Calculated with SCAN in VASP, the density and Fermi velocity of 12 crystals that contain platinum are summarized in the following table.

<table>
<tr><th>crystal</th><th>density (g/cm³)</th><th>mean Fermi velocity (×10⁵ m/s)</th></tr>
<tr><td>NiPtRu2 (P3m1)</td><td>14.4</td><td>3.43</td></tr>
<tr><td>NiPt (CsCl type)</td><td>16.8</td><td>3.52</td></tr>
<tr><td>CuPt2 (I4/mmm)</td><td>18.4</td><td>3.77</td></tr>
<tr><td>HgPt3 (Cu3Au type)</td><td>20.4</td><td>3.99</td></tr>
<tr><td>PtRh (R-3m)</td><td>17.5</td><td>4.71</td></tr>
<tr><td>PtIr (R-3m)</td><td>22.7</td><td>5.52</td></tr>
<tr><td>FePt (P4/mmm)</td><td>15.5</td><td>5.70</td></tr>
<tr><td>PdPtSi (half-Heusler)</td><td>12.2</td><td>6.70</td></tr>
<tr><td>AlCu2Pt (P2/m)</td><td>11.3</td><td>7.16</td></tr>
<tr><td>PtSi (I-4m2)</td><td>12.3</td><td>8.17</td></tr>
<tr><td>PtSn2 (fluorite)</td><td>10.9</td><td>9.28</td></tr>
<tr><td>Al2Pt (antifluorite)</td><td>8.2</td><td>10.36</td></tr>
</table>

At 10.36 ×10⁵ m/s, the Fermi velocity of Al2Pt is the highest in the table. That of NiPtRu2, 3.43 ×10⁵ m/s, is the lowest. With few exceptions, the density is lower where the Fermi velocity is higher. Exceptions do occur. PtIr has a higher Fermi velocity than NiPtRu2 (5.52 ×10⁵ m/s against 3.43 ×10⁵ m/s), yet its density is higher (22.7 g/cm³ against 14.4 g/cm³).